We calculate the band gaps of 11 crystals of space group C2. We use r2SCAN and run the calculations in the unnamed plane-wave code. The table below shows the results. The crystal structures come from an earlier relaxation with PBEsol. The formula fixes the mean atomic mass. The calculations do not produce it.

| crystal | mean atomic mass (u) | band gap (eV) |
|---|---|---|
| Si3CO8 | 18.7 | 6.628 |
| Ge3CO8 | 29.8 | 4.123 |
| Zn5Se2S3 | 58.1 | 2.398 |
| Sn3CO8 | 41.3 | 1.695 |
| LiVP3HO10 | 19.5 | 0.801 |
| LiTaP3HO10 | 27.6 | 0.769 |
| HfTiSi3Ge | 63.9 | 0.000 |
| Ga9Pb | 83.5 | 0.000 |
| Nb4P4SeS3 | 55.9 | 0.000 |
| Nb4P4Se3S | 63.7 | 0.000 |
| Ge7SnPb6 | 133.6 | 0.000 |

Go down the group in the series Si3CO8 6.628 eV, Ge3CO8 4.123 eV, Sn3CO8 1.695 eV. The band gap goes down step by step. The table shows a trend. The mean atomic mass is usually lower in crystals whose band gap is larger. An exception is Zn5Se2S3 against LiTaP3HO10. Its band gap is larger (2.398 eV against 0.769 eV), yet its mean atomic mass is higher (58.1 u against 27.6 u). The mean band gap is 4.149 eV for the 3 crystals that contain carbon and 0.496 eV for all others.